# Bulk modulus, elastic constant C44 and shear modulus for a set of crystals that contain cobalt

Calculations with EAM, carried out in LAMMPS 22 Jul 2025, give the bulk modulus, elastic constant C44 and shear modulus of the 15 crystals that contain cobalt listed below. Unlike the other columns, the mean atomic mass is not calculated but follows directly from the formula.

```
crystal                mean atomic mass (u)  bulk modulus (GPa)  C44 (GPa)  shear modulus (GPa)
Ta5Co11 (P4mm)                           97              226.54        116                 78.4
Co2Ni9Pt (P-3m1)                         70              191.45         67                 77.5
Fe2CoNi5 (P4/mmm)                        58              159.88        113                 67.3
Co3Pd3Pt2 (P4mm)                        111              228.02         93                 64.1
CoNi4Pd8Pt3 (R3m)                       108              202.46         51                 57.6
Fe2CoNi4Pd (P4/mmm)                      64              151.61         96                 57.3
Ta2Co9Mo (R3m)                           82              195.01         53                 55.5
Ta2CoW (Heusler)                        151              168.46         92                 53.7
Co2Ni2Ag (R-3m)                          69              143.93         49                 53.6
CoNiPd2 (P3m1)                           83              166.54         43                 52.6
Fe4CoNi3 (R3m)                           57              144.45         44                 48.8
Al2CoAg (R3m)                            55              114.41         37                 41.8
CoCu2Ag2 (R3m)                           80              126.55         33                 36.9
CoCu2Ag (R3m)                            73              128.07         29                 32.8
AlCoPt (half-Heusler)                    94              167.19         14                 17.0
```

In most cases, a crystal with a higher elastic constant C44 also has a higher shear modulus. For Fe2CoNi4Pd and Co2Ni9Pt the tendency does not hold. With 96 GPa, the elastic constant C44 of Fe2CoNi4Pd is higher than the 67 GPa of Co2Ni9Pt, yet its shear modulus, 57.3 GPa, is lower than 77.5 GPa.

Another counterexample is provided by Ta2CoW and CoNi4Pd8Pt3. With 92 GPa, Ta2CoW has a higher elastic constant C44 than CoNi4Pd8Pt3, which has 51 GPa, but the shear modulus of Ta2CoW, 53.7 GPa, is lower than that of CoNi4Pd8Pt3, 57.6 GPa. The 4 crystals that contain silver have a mean shear modulus of 41.3 GPa, the others one of 57.3 GPa. At one end of the range lies Ta5Co11, with a shear modulus of 78.4 GPa. At the other lies AlCoPt, with 17.0 GPa.